Calculations with PBE, carried out in VASP, provide the Poisson's ratio, Young's modulus, density and minimum direct gap of the 7 crystals that contain aluminium listed below.

\begin{tabular}{lrrrrr}
\hline
crystal & structure & Poisson's ratio & Young's modulus (GPa) & density (g/cm³) & minimum direct gap (eV) \\
\hline
Al2GaSb2As & P3m1 & 0.248 & 78.08 & 4.39 & 0.280 \\
AlGaSbP & R3m & 0.246 & 92.03 & 4.07 & 0.293 \\
Al3GaSb4 & P-43m & 0.251 & 72.56 & 4.38 & 0.608 \\
Al2PN & Pmc2\_1 & 0.271 & 167.73 & 2.74 & 0.710 \\
Al3GaS6 & R3 & 0.288 & 118.38 & 3.20 & 2.077 \\
AlInO3 & R32 & 0.304 & 220.17 & 5.78 & 2.634 \\
Ca4Al6SO12 & I-43m & 0.345 & 82.86 & 2.41 & 3.727 \\
\hline
\end{tabular}

A tendency is apparent: where the minimum direct gap is larger, the Poisson's ratio is usually higher as well. One exception is AlGaSbP, compared with Al2GaSb2As. Although the minimum direct gap of AlGaSbP is larger (0.293 eV against 0.280 eV), its Poisson's ratio (0.246) is lower than that of Al2GaSb2As (0.248). Averaged over the 3 crystals that contain antimony, the Poisson's ratio is 0.248. For the others, the average is 0.302. PBE usually gives volumes slightly larger than measured, and therefore densities slightly too low.